The band gap, effective hole mass and effective electron mass of crystals that contain zirconium as calculated

For 8 crystals that contain zirconium, the following table gives the band gap, effective hole mass and effective electron mass. These values come from calculations with GLLB-SC, carried out in GPAW. It should be kept in mind that the geometries come from a prior relaxation with PBE. The mean atomic mass requires no calculation of the crystal at all, since it follows from the formula.

```
crystal	structure	band gap (eV)	hole mass (mₑ)	electron mass (mₑ)	mean atomic mass (u)
PbZrO3	I4/mcm	4.17	0.88	0.37	69.3
Zr3PtS8	R-3m	1.02	0.71	0.44	60.4
ZrSnC2	P3m1	1.89	0.36	0.82	58.5
Zr2SnN4	Imma	2.81	0.71	0.35	51.0
Zr3N4	Fd-3m	2.08	0.78	0.37	47.1
Mg2ZrTiS6	R3	2.10	0.69	1.57	38.0
Zr2SiGeO8	I-4	6.94	1.86	1.53	34.3
ZrSi7C8	P3m1	1.48	0.43	0.47	24.0
```

The band gap ranges from 1.02 eV for Zr3PtS8 up to 6.94 eV for Zr2SiGeO8, so these two crystals mark the smallest and the largest band gap in the table. Crystals with a larger band gap tend to have a larger effective hole mass as well, although this is a tendency rather than a strict rule. Compare ZrSnC2 with Zr3PtS8: ZrSnC2 has the larger band gap, 1.89 eV against 1.02 eV, while its effective hole mass of 0.36 mₑ is smaller than the 0.71 mₑ of Zr3PtS8.